Below are calculated densities for 14 crystals of space group Pnma. The values come from PET-OMat-S calculations run in UPET. Unlike the other columns, the mean atomic mass does not come from the calculations but from the formula.

| crystal | density (g/cm³) | mean atomic mass (u) |
|---|---|---|
| Ni2P | 7.333 | 49 |
| LiFePO4 | 3.475 | 23 |
| InPd2 | 10.649 | 109 |
| DyRuSi | 8.996 | 97 |
| Ca2Sn | 3.474 | 66 |
| MnPd2 | 9.796 | 89 |
| CdSnO3 | 7.311 | 56 |
| CaF2 | 3.337 | 26 |
| MnNiP | 7.059 | 48 |
| CrAs | 6.922 | 63 |
| ZrTe | 7.369 | 109 |
| CrP | 5.653 | 41 |
| LiNiP | 4.301 | 32 |
| TiSe | 5.990 | 63 |

InPd2 has the highest density in the table (10.649 g/cm³), and CaF2 has the lowest density (3.337 g/cm³). Across the table, mean atomic mass and density largely rise together. Ca2Sn has a higher mean atomic mass than MnNiP, 66 u against 48 u, but a lower density, 3.474 g/cm³ against 7.059 g/cm³. This runs against the trend. For Ca2Sn, the heavier atoms are more than offset by the larger volume per atom (31.690 Å³ against 11.339 Å³ for MnNiP). As a result Ca2Sn has the lower density.